## Table of degree of spin polarisation near the Fermi level, density of states near the Fermi level and net spin moment per atom for crystals that contain zinc

I calculated the degree of spin polarisation near the Fermi level, density of states near the Fermi level and net spin moment per atom of 11 crystals that contain zinc with r2SCAN, using VASP, and the values are collected in the table below. The structures themselves come from an earlier relaxation with PBEsol. Unlike the other columns, the mean atomic mass needs no calculation. The formula determines it.

```json
[
  {"crystal": "ZnCu2SnO4", "structure": "P-3m1", "degree of spin polarisation (%)": 70, "DOS within 0.2 eV of the Fermi level (states/eV per atom)": 0.371, "net moment per atom (μB)": 0.072, "mean atomic mass (u)": 46.90},
  {"crystal": "ZnCuO2", "structure": "P-4m2", "degree of spin polarisation (%)": 91, "DOS within 0.2 eV of the Fermi level (states/eV per atom)": 0.395, "net moment per atom (μB)": 0.251, "mean atomic mass (u)": 40.23},
  {"crystal": "ZnCo4Ge3", "structure": "R3", "degree of spin polarisation (%)": 40, "DOS within 0.2 eV of the Fermi level (states/eV per atom)": 0.289, "net moment per atom (μB)": 0.294, "mean atomic mass (u)": 64.88},
  {"crystal": "LuZnFeO4", "structure": "R3m", "degree of spin polarisation (%)": 39, "DOS within 0.2 eV of the Fermi level (states/eV per atom)": 0.196, "net moment per atom (μB)": 0.695, "mean atomic mass (u)": 51.46},
  {"crystal": "YZnFeO4", "structure": "R3m", "degree of spin polarisation (%)": 30, "DOS within 0.2 eV of the Fermi level (states/eV per atom)": 0.188, "net moment per atom (μB)": 0.700, "mean atomic mass (u)": 39.16},
  {"crystal": "Zn2CrFe", "structure": "P4/mmm", "degree of spin polarisation (%)": 42, "DOS within 0.2 eV of the Fermi level (states/eV per atom)": 0.423, "net moment per atom (μB)": 1.440, "mean atomic mass (u)": 59.65},
  {"crystal": "TbZn2Ga", "structure": "Heusler", "degree of spin polarisation (%)": 39, "DOS within 0.2 eV of the Fermi level (states/eV per atom)": 0.440, "net moment per atom (μB)": 1.464, "mean atomic mass (u)": 89.85},
  {"crystal": "Mn2ZnTe3", "structure": "P-3m1", "degree of spin polarisation (%)": 14, "DOS within 0.2 eV of the Fermi level (states/eV per atom)": 0.438, "net moment per atom (μB)": 1.515, "mean atomic mass (u)": 93.01},
  {"crystal": "Mn3Zn4Fe", "structure": "P4/mmm", "degree of spin polarisation (%)": 55, "DOS within 0.2 eV of the Fermi level (states/eV per atom)": 0.570, "net moment per atom (μB)": 1.528, "mean atomic mass (u)": 60.27},
  {"crystal": "Mn3ZnN", "structure": "Pm-3m", "degree of spin polarisation (%)": 22, "DOS within 0.2 eV of the Fermi level (states/eV per atom)": 0.526, "net moment per atom (μB)": 1.795, "mean atomic mass (u)": 48.84},
  {"crystal": "Mn2ZnNi", "structure": "P4/mmm", "degree of spin polarisation (%)": 42, "DOS within 0.2 eV of the Fermi level (states/eV per atom)": 0.532, "net moment per atom (μB)": 2.056, "mean atomic mass (u)": 58.49}
]
```

Mn2ZnNi comes out on top in net spin moment per atom at 2.056 μB, while ZnCu2SnO4 sits at the bottom with 0.072 μB. I see a general trend: a higher density of states near the Fermi level usually comes with a larger net spin moment per atom. An exception I noticed is ZnCu2SnO4: its density of states near the Fermi level of 0.371 states/eV per atom is above the 0.188 states/eV per atom of YZnFeO4, but its net spin moment per atom, 0.072 μB, is smaller than the 0.700 μB I get for YZnFeO4. ZnCuO2 is another exception: its density of states near the Fermi level is higher than that of LuZnFeO4 (0.395 states/eV per atom against 0.196 states/eV per atom), yet its net spin moment per atom is smaller (0.251 μB against 0.695 μB). Split by whether they contain manganese, the crystals give mean net spin moments per atom of 1.724 μB (those 4) and 0.702 μB (the rest).